This brief covers 9 crystals that contain oxygen. The mean nearest-neighbour distance and effective electron mass in the table come from my LDA+U calculations in the unnamed code.

| crystal | mean nearest-neighbour distance (Å) | electron mass (mₑ) |
|---|---|---|
| ScTaVAlO8 (I-4) | 1.856 | 1.1 |
| SrCaHf2O6 (P4/mmm) | 2.193 | 0.5 |
| SiGeN2O (P2_1) | 1.685 | 0.4 |
| TaVAl2O8 (I-4) | 1.785 | 2.7 |
| ScIn2Cu3O6 (C2/m) | 1.907 | 0.5 |
| La2MgSiO6 (R-3) | 1.939 | 0.9 |
| KLaZr2O6 (Fm-3m) | 2.212 | 2.2 |
| SrCaZr2O6 (P4/mmm) | 2.208 | 0.5 |
| Ba2TiPbO6 (Amm2) | 2.112 | 0.4 |

The largest mean nearest-neighbour distance in the table belongs to KLaZr2O6, at 2.212 Å, and the smallest to SiGeN2O, at 1.685 Å. There is no evident trend connecting the effective electron mass with the mean nearest-neighbour distance in these data.